So what we're looking at is band gap and maximum atomic spin moment for 7 crystals of space group Imm2, all calculated with SCAN in VASP 6.6.1. Just so it's clear, the relaxation of the structures was done earlier, with PBEsol.

| crystal | band gap (eV) | max. spin moment of an atom (μB) |
|---|---|---|
| CoRu3 | 0.0 | 1.4 |
| Co2CuRu | 0.0 | 1.9 |
| ScTa2VO8 | 0.0 | 1.8 |
| Zr2TaRuO8 | 0.4 | 0.8 |
| TaNbFe2O8 | 1.3 | 4.2 |
| TaNbCr2O8 | 1.8 | 2.8 |
| MnZnCdS3 | 2.2 | 4.2 |

Take the 3 crystals that contain ruthenium. Their mean band gap is 0.1 eV. For the remaining crystals it's 1.3 eV. There's a tendency here. Where the band gap is larger, the maximum atomic spin moment is usually larger as well. Not every crystal fits, though. Zr2TaRuO8 has a band gap of 0.4 eV against 0.0 eV for Co2CuRu, but its maximum atomic spin moment, at 0.8 μB, is smaller than the 1.9 μB of Co2CuRu.